# The Fermi velocity and minimum optical phonon frequency of crystals of three elements

We calculated the Fermi velocity and minimum optical phonon frequency of 9 crystals of three elements with PBEsol in VASP, and the results are listed below.

| crystal | mean Fermi velocity (×10⁵ m/s) | min. optical phonon at Γ (cm⁻¹) |
|---|---|---|
| Cu2NF (P-4m2) | 3.58 | 72.64 |
| HgRu2Si (P4/mmm) | 3.16 | 92.55 |
| NiAgSn2 (P-3m1) | 8.03 | 105.68 |
| AlCoCu (Pmmm) | 4.64 | 117.54 |
| YPdSn (half-Heusler) | 2.73 | 128.02 |
| TiNbAl2 (Heusler) | 3.29 | 155.03 |
| MgCuO2 (P-4m2) | 1.65 | 201.96 |
| TiVN2 (Pmm2) | 2.18 | 253.92 |
| TiCrN2 (Pmm2) | 2.47 | 283.55 |

- Of all the crystals in the table, NiAgSn2 has the highest Fermi velocity at 8.03 ×10⁵ m/s, while MgCuO2 has the lowest Fermi velocity at 1.65 ×10⁵ m/s.
- On the whole, crystals with a higher Fermi velocity have a lower minimum optical phonon frequency, though not every pair follows this.
- NiAgSn2 goes against this: its Fermi velocity is higher than that of Cu2NF (8.03 ×10⁵ m/s against 3.58 ×10⁵ m/s), yet its minimum optical phonon frequency is higher (105.68 cm⁻¹ against 72.64 cm⁻¹).
- AlCoCu and HgRu2Si also go against the trend: AlCoCu has the higher Fermi velocity (4.64 ×10⁵ m/s against 3.16 ×10⁵ m/s), yet its minimum optical phonon frequency of 117.54 cm⁻¹ is higher than the 92.55 cm⁻¹ of HgRu2Si.